Calculated values of band gaps are given for 14 crystals that contain caesium. The calculations used WC in FLEUR. Structures come from an earlier relaxation with PBEsol. The mean atomic mass is not a calculated result but follows from the formula.

| crystal | band gap (eV) | mean atomic mass (u) |
|---|---|---|
| Cs2TaNbO6 (Fm-3m) | 1.552 | 63.6 |
| Cs2GeSnCl6 (P4/mmm) | 0.215 | 67.0 |
| Cs2YAgCl6 (Fm-3m) | 3.693 | 67.5 |
| Cs2HfVBr6 (P-3m1) | 0.000 | 97.5 |
| Cs4PCl (P-6m2) | 0.314 | 99.7 |
| Cs2ZrHfBr6 (P-3m1) | 0.000 | 101.5 |
| Cs2HfCdBr6 (P-3m1) | 0.000 | 103.6 |
| Cs2InAuBr6 (P4/mmm) | 0.000 | 105.7 |
| CsBr (rock salt) | 4.441 | 106.4 |
| CsSnI2Cl (Pmmm) | 1.508 | 108.2 |
| CsRe2P2 (I4/mmm) | 0.000 | 113.5 |
| CsPbBr3 (Pnma) | 2.752 | 116.0 |
| CsI (rock salt) | 3.997 | 129.9 |
| CsPbI3 (cubic perovskite) | 1.201 | 144.2 |

Sorting by band gap does not bring the mean atomic mass into any clear order. Averaged over the 3 crystals that contain hafnium, the band gap is 0.000 eV. The remaining crystals average 1.788 eV.